Net spin moment per atom and formation energy of crystals of three elements

For 7 crystals of three elements we computed the net spin moment per atom and formation energy with PBE+U in VASP 6.6.1, and the results are collected in the table. The mean atomic mass in the table is not a result of the calculations but follows directly from the formula.

```
crystal,structure,mean atomic mass (u),net moment per atom (μB),formation energy (eV/atom)
LiCr11O17,R3m,29.34,1.138,-2.164
Ca3Co2O5,P1,31.81,0.000,-2.456
Mn2CuF6,P4_2/mnm,31.93,1.000,-2.577
MnAs3O9,P-1,32.59,0.308,-1.674
Na2EuIn4,Cmcm,93.89,0.000,-0.202
GdGaSb2,P6/mmm,117.62,0.000,-0.592
GdAu4Ge2,P4_2/mmc,155.77,1.017,-0.347
```

Na2EuIn4 has the highest formation energy in the table, at -0.202 eV/atom, and Mn2CuF6 has the lowest formation energy, at -2.577 eV/atom. Crystals with a higher formation energy tend to have a higher mean atomic mass as well, though this is not a strict rule. Compare LiCr11O17 with Mn2CuF6. Although LiCr11O17 has a higher formation energy (-2.164 eV/atom versus -2.577 eV/atom), its mean atomic mass is lower (29.34 u versus 31.93 u). If we split the table into the 3 crystals that contain oxygen and the rest, the mean formation energy comes out at -2.098 eV/atom and -0.929 eV/atom respectively.